We ran LDA+SOC in VASP 6.6.1 on 9 crystals that contain magnesium. What came out is the band gap, density and mean nearest-neighbour distance you see in the table.

| crystal | band gap (eV) | density (g/cm³) | mean nearest-neighbour distance (Å) |
|---|---|---|---|
| MgTe (NiAs type) | 0.50 | 5.015 | 2.9298 |
| MgSnSb2 (R3m) | 0.00 | 4.784 | 2.7589 |
| MgBeSe2 (P3m1) | 2.49 | 3.822 | 2.2926 |
| LiMgAs (half-Heusler) | 1.16 | 3.122 | 2.6371 |
| MgSe (rock salt) | 1.57 | 4.361 | 2.6990 |
| MgZnSe2 (P3m1) | 1.46 | 4.370 | 2.4488 |
| MgCdSe2 (P3m1) | 1.15 | 4.637 | 2.5659 |
| MgSnBi2 (R3m) | 0.00 | 6.479 | 2.8506 |
| MgPd3 (Cu3Au type) | 0.00 | 9.849 | 2.7359 |

Split the table. The 4 crystals that contain selenium have a mean band gap of 1.67 eV. The others have 0.33 eV. Put the band gap next to the density. Mostly, when one goes up, the other goes down. But look at MgSe and LiMgAs. MgSe has the larger band gap, 1.57 eV against 1.16 eV. Yet its density is higher: 4.361 g/cm³ against 3.122 g/cm³.